## Calculated maximum zone-centre phonon frequency without LO shift, volume per atom, formation energy and minimum optical phonon frequency of crystals of three elements

For 11 crystals of three elements, the maximum zone-centre phonon frequency without LO shift, volume per atom, formation energy and minimum optical phonon frequency were computed with PET-OMat-S, using UPET 0.3.1. The results are given in the table.

| crystal | max. phonon at Γ, no LO shift (cm⁻¹) | volume per atom (Å³) | formation energy (eV/atom) | min. optical phonon at Γ (cm⁻¹) |
|---|---|---|---|---|
| Ru4SiGe (P-6m2) | 304.19 | 13.8 | -0.0249 | -129 |
| NiCuRh (Fmm2) | 247.64 | 12.6 | 0.1634 | -92 |
| Zr5VC4 (P-3m1) | 625.90 | 15.0 | -0.6223 | -34 |
| Cd3PbTe4 (Amm2) | 127.70 | 39.4 | -0.3756 | 17 |
| Na6GeTe (P-6m2) | 183.89 | 29.6 | -0.3509 | 31 |
| Co3Cu5Ru2 (P-6m2) | 274.70 | 12.0 | 0.1039 | 39 |
| CoCuSb4 (Fdd2) | 228.23 | 22.1 | -0.0356 | 57 |
| AlGa5As6 (C222) | 345.26 | 23.8 | -0.3564 | 71 |
| Zn2CoAu (P4/mmm) | 215.69 | 14.0 | -0.1042 | 97 |
| Y2NiSi3 (P-6m2) | 439.97 | 18.5 | -0.7138 | 101 |
| Ti2ZnSn (Pmmm) | 242.78 | 17.5 | -0.2477 | 106 |

The volume per atom and the formation energy tend to move in opposite directions here: a larger volume per atom usually comes with a lower formation energy. The trend does not hold for Na6GeTe and Zr5VC4. The volume per atom is 29.6 Å³ for Na6GeTe and 15.0 Å³ for Zr5VC4, while the formation energy is -0.3509 eV/atom and -0.6223 eV/atom respectively, so the formation energy of Na6GeTe is higher. The volume per atom is largest for Cd3PbTe4 (39.4 Å³) and smallest for Co3Cu5Ru2 (12.0 Å³). In the phonon table, negative frequencies are the usual way of writing imaginary ones. An imaginary frequency means the structure is not stable in this form.